# Net spin moment per atom and volume per atom: calculated values for crystals that contain manganese

This table gives calculated values of the net spin moment per atom and volume per atom for 6 crystals that contain manganese, obtained with LDA in the unnamed code.

```
crystal  net moment per atom (μB)  volume per atom (Å³)
Mn3Sn                       1.037                12.755
MnNiSn                      0.976                13.716
MnGaNi                      0.961                11.592
MnNiGe                      0.789                11.509
MnNiSi                      0.631                10.662
Mn3Ga                       0.586                10.908
```

Mn3Sn has the largest net spin moment per atom in the table (1.037 μB). The smallest net spin moment per atom is found for Mn3Ga (0.586 μB). With some exceptions, the crystals with larger volumes per atom are also those with larger net spin moments per atom. MnNiSn and Mn3Sn run against this tendency. Although the volume per atom of MnNiSn is larger, 13.716 Å³ as against 12.755 Å³, its net spin moment per atom (0.976 μB) is smaller than that of Mn3Sn (1.037 μB). The net spin moment per atom increases at each step of the series MnNiSi 0.631 μB, MnNiGe 0.789 μB, MnNiSn 0.976 μB, in which only one element changes, moving down a group of the periodic table.